## Computed lattice parameter c and volume per atom of crystals of space group P-62m that contain palladium

For 8 crystals of space group P-62m that contain palladium we calculated the lattice parameter c and volume per atom with PET-MAD-S 1.6 in UPET 0.3.1, and the results are gathered in the table below. The mean atomic mass is included for reference and is fixed by the formula, not by any calculation.

\begin{tabular}{lrrr}
\hline
crystal & mean atomic mass (u) & c (Å) & volume per atom (Å³) \\
\hline
Pd2Si & 80 & 3.52 & 14.138 \\
Pd6SiGe2 & 90 & 3.49 & 14.690 \\
Pd2Ge & 95 & 3.53 & 15.052 \\
TiPdGe & 76 & 3.77 & 15.536 \\
Pd2As & 96 & 3.71 & 15.712 \\
YAlPd & 74 & 3.99 & 20.065 \\
LuInPd & 132 & 3.67 & 20.627 \\
LaInPd & 120 & 4.19 & 24.160 \\
\hline
\end{tabular}

LaInPd shows the largest lattice parameter c in this set, 4.19 Å, and Pd6SiGe2 the smallest, 3.49 Å. As a rule of thumb for this table, a larger volume per atom goes along with a larger lattice parameter c, though not in every case. The tendency does not hold for LuInPd and TiPdGe. Although the volume per atom of LuInPd is larger (20.627 Å³ against 15.536 Å³), its lattice parameter c is smaller than that of TiPdGe (3.67 Å against 3.77 Å). The 3 crystals that contain germanium have a mean lattice parameter c of 3.60 Å, while the others average 3.82 Å.